## Computed density of states near the Fermi level and mean nearest-neighbour distance for crystals with the cubic perovskite structure that contain oxygen

Here are 13 crystals with the cubic perovskite structure that contain oxygen, each with its density of states near the Fermi level and mean nearest-neighbour distance as calculated with r2SCAN in the unnamed plane-wave code.

```
crystal  DOS within 0.2 eV of the Fermi level (states/eV per atom)  mean nearest-neighbour distance (Å)
SrSbO3                                                        0.13                                 2.26
PbSbO3                                                        0.14                                 2.26
CaSbO3                                                        0.13                                 2.24
ZrCdO3                                                        0.18                                 2.22
BaNbO3                                                        0.25                                 2.22
BaMoO3                                                        0.38                                 2.19
RbWO3                                                         0.21                                 2.15
RuPbO3                                                        0.28                                 2.15
KWO3                                                          0.20                                 2.12
AgWO3                                                         0.22                                 2.11
TiGaO3                                                        0.29                                 2.08
LaCoO3                                                        0.62                                 2.06
VAlO3                                                         0.41                                 1.95
```

As a rule, a larger mean nearest-neighbour distance comes with a lower density of states near the Fermi level here, with some exceptions. Compare BaMoO3 and AgWO3. The mean nearest-neighbour distance is 2.19 Å for BaMoO3 and 2.11 Å for AgWO3, so BaMoO3 has the larger mean nearest-neighbour distance. Still, its density of states near the Fermi level of 0.38 states/eV per atom is higher than the 0.22 states/eV per atom of AgWO3.